The table below lists the lattice parameter c, density, volume per atom and formation energy of 6 crystals of space group I4/m that contain oxygen, as calculated with SevenNet-l3i5+D3(BJ) in SevenNet.

| crystal | c (Å) | density (g/cm³) | volume per atom (Å³) | formation energy (eV/atom) |
|---|---|---|---|---|
| Ba2ZrHfO6 | 8.413 | 7.144 | 14.9 | -3.40 |
| Ba2ZrPbO6 | 8.589 | 7.137 | 15.6 | -2.57 |
| Sr2TaGaO6 | 7.979 | 6.972 | 12.4 | -2.86 |
| Sr2HfTiO6 | 8.086 | 6.440 | 12.8 | -3.35 |
| Sr2TiSnO6 | 8.087 | 5.710 | 12.7 | -2.79 |
| Sr2ZrTiO6 | 8.149 | 5.222 | 13.0 | -3.27 |

At the upper end of the range of lattice parameters c stands Ba2ZrPbO6 with 8.589 Å, and at the lower end Sr2TaGaO6 with 7.979 Å. A larger lattice parameter c is usually accompanied by a larger volume per atom in this table. Not every pair follows the trend. Sr2TiSnO6, whose lattice parameter c is larger than that of Sr2HfTiO6 (8.087 Å versus 8.086 Å), has a volume per atom of 12.7 Å³, which is smaller than the 12.8 Å³ found for Sr2HfTiO6. A mean lattice parameter c of 8.384 Å is found for the 3 entries that contain zirconium, against 8.051 Å for the rest of the table.